Sheets that contain tantalum compared by density of states near the Fermi level and work function

The density of states near the Fermi level and work function of 10 sheets that contain tantalum were calculated with PBE, using CP2K 2026.2, and are collected in the table. Structural relaxation had been carried out beforehand with PBE+D3(BJ).

```
crystal            form  DOS within 0.2 eV of the Fermi level (states/eV per atom)  work function (eV)
TaTe2          5 layers                                                      0.780                4.38
TaWSe4     single layer                                                      0.555                5.25
HfTaTe2S2  single layer                                                      0.520                4.64
TaVTe4         2 layers                                                      0.496                4.41
TaSe2          2 layers                                                      0.466                5.00
TiTaSe2S2      2 layers                                                      0.437                5.20
Ta2SiS2        2 layers                                                      0.337                5.08
TaSnSe4        2 layers                                                      0.278                5.40
TaBiSe4    single layer                                                      0.272                5.50
Ta2PdS6        2 layers                                                      0.142                5.45
```

There is a general tendency for the work function to decrease as the density of states near the Fermi level increases. Compare TaWSe4 with TaSe2: the density of states near the Fermi level is 0.555 states/eV per atom and 0.466 states/eV per atom respectively, so TaWSe4 has the higher density of states near the Fermi level, yet its work function is larger (5.25 eV against 5.00 eV). TaTe2 has the highest density of states near the Fermi level in the table (0.780 states/eV per atom) and Ta2PdS6 the lowest (0.142 states/eV per atom). Splitting the table, the 3 crystals that contain tellurium average 0.599 states/eV per atom in density of states near the Fermi level, while the others average 0.355 states/eV per atom.